**Calculated mean nearest-neighbour distance and longitudinal speed of sound of crystals that contain hafnium**

The table below lists mean nearest-neighbour distance and longitudinal speed of sound for 8 crystals that contain hafnium. All values were calculated with MACE-MPA-0 in MACE 0.3.16.

```
crystal     structure  mean nearest-neighbour distance (Å)  longitudinal speed of sound (km/s)
Hf3Nb5N8         Fmm2                                 2.22                                 7.3
ZrHfTiSiO8      I-4m2                                 1.80                                 7.3
HfAl2GeO6      P4/mmm                                 1.98                                 7.2
HfTiN2           C2/m                                 2.16                                 6.6
ZrHfCrN3         I4mm                                 2.12                                 6.4
Ba2HfNbO6       Fm-3m                                 2.26                                 6.0
HfTa3Al2C2       P3m1                                 2.36                                 5.5
ZrHf2TiO2        C2/m                                 2.26                                 5.2
```

The mean nearest-neighbour distance ranges from 1.80 Å for ZrHfTiSiO8 to 2.36 Å for HfTa3Al2C2. As a general tendency, the longitudinal speed of sound is lower in crystals whose mean nearest-neighbour distance is larger. The trend does not hold for Hf3Nb5N8 and ZrHfCrN3. Although Hf3Nb5N8 has the larger mean nearest-neighbour distance (2.22 Å versus 2.12 Å), its longitudinal speed of sound of 7.3 km/s is higher than the 6.4 km/s of ZrHfCrN3.